### Computed band gaps of selected crystals that contain tellurium

For 8 crystals that contain tellurium, the band gaps were calculated with optB88-vdW, using CP2K 2026.2, and are listed in the table. Before these calculations, all structures were relaxed with PBEsol. The mean atomic mass comes from the formula of each crystal rather than from the calculations.

| crystal | structure | mean atomic mass (u) | band gap (eV) |
|---|---|---|---|
| Pb2TeS | Ima2 | 144 | 0.0 |
| ZnTe5 | Pmna | 117 | 0.0 |
| Ge2Sb2Te5 | Cm | 114 | 0.0 |
| ZnCd2Te3 | Imm2 | 112 | 0.9 |
| CdCu2SnTe4 | I-42m | 109 | 0.0 |
| MgZn7Te8 | Pm | 94 | 1.3 |
| Zn4Te3Se | P-43m | 90 | 1.0 |
| LiGaTe2 | I-42d | 83 | 1.7 |

The mean atomic mass of Ge2Sb2Te5, 114 u, is close to the 112 u of ZnCd2Te3. Their values of the band gap are well apart, 0.0 eV and 0.9 eV. On the whole, the mean atomic mass and the band gap move in opposite directions: a higher mean atomic mass mostly goes with a smaller band gap. The trend does not hold for ZnCd2Te3 and CdCu2SnTe4. Although ZnCd2Te3 has a higher mean atomic mass (112 u versus 109 u), its band gap is larger, at 0.9 eV compared with 0.0 eV.